Mean nearest-neighbour distance and band gap in crystals of space group P3_221

The mean nearest-neighbour distance and band gap shown here were calculated for 12 crystals of space group P3_221 with GPAW at the PBEsol level. Mean atomic mass follows from the formula alone and is not a result of the calculations.

```
crystal  mean nearest-neighbour distance (Å)  mean atomic mass (u)  band gap (eV)
AlPO4                                 1.5794                  20.3            5.6
AlAsO4                                1.7115                  27.7            4.0
AlSbO4                                1.7846                  35.5            2.8
AlBiO4                                1.8131                  50.0            1.2
S                                     2.0784                  32.1            1.8
SiS2                                  2.1478                  30.7            2.2
GeS2                                  2.2415                  45.6            1.7
SiSe2                                 2.3050                  62.0            1.4
HgS                                   2.4120                 116.3            1.0
Se                                    2.4426                  79.0            0.4
HgTe                                  2.7438                 164.1            0.3
Te                                    2.9037                 127.6            0.0
```

The largest mean nearest-neighbour distance belongs to Te with 2.9037 Å, the smallest mean nearest-neighbour distance to AlPO4 with 1.5794 Å. Band gap and mean nearest-neighbour distance mostly change in opposite directions, with larger band gaps going along with smaller mean nearest-neighbour distances. The trend does not always hold. SiS2 has a larger band gap than AlBiO4 (2.2 eV against 1.2 eV), yet its mean nearest-neighbour distance is larger: 2.1478 Å compared with 1.8131 Å. Down the group, the mean nearest-neighbour distance increases steadily: AlPO4 1.5794 Å, AlAsO4 1.7115 Å, AlSbO4 1.7846 Å, AlBiO4 1.8131 Å.